Computed density and volume per atom of crystals that contain germanium

We ran PBEsol calculations in the unnamed plane-wave code on 12 crystals that contain germanium, and the table shows the resulting density and volume per atom. Note on the columns: the mean atomic mass follows from the formula alone and does not depend on the calculations.

```
crystal     structure  density (g/cm³)  volume per atom (Å³)  mean atomic mass (u)
Ti2SiGeO8        Immm            4.727                  9.50                 27.04
Si6GeSnC4          P1            4.176                 13.52                 33.99
Mg2Ge2AsP3         C2            3.328                 22.56                 45.21
SiGe4            R-3m            4.772                 22.17                 63.72
ZrSiGe           F222            6.288                 16.90                 63.98
Pd2Pt2SiGe         Cm           12.379                 15.73                117.29
Ge3Sn3P7N         P-6            3.818                 25.00                 57.49
Ge2CO6           C222            3.574                 13.08                 28.14
GeC             I-4m2            5.750                 12.22                 42.32
Ge2SnTe3       I4/mmm            6.468                 27.67                107.80
Ge2SnN4         I-42d            6.131                 12.38                 45.71
GeSn             P3m1            5.514                 28.81                 95.67
```

On the whole, the volume per atom follows the mean atomic mass: where the mean atomic mass is higher, the volume per atom tends to be larger too. Pd2Pt2SiGe and Ge3Sn3P7N break the pattern: Pd2Pt2SiGe has the higher mean atomic mass of the two (117.29 u versus 57.49 u), and still its volume per atom (15.73 Å³) is smaller than that of Ge3Sn3P7N (25.00 Å³).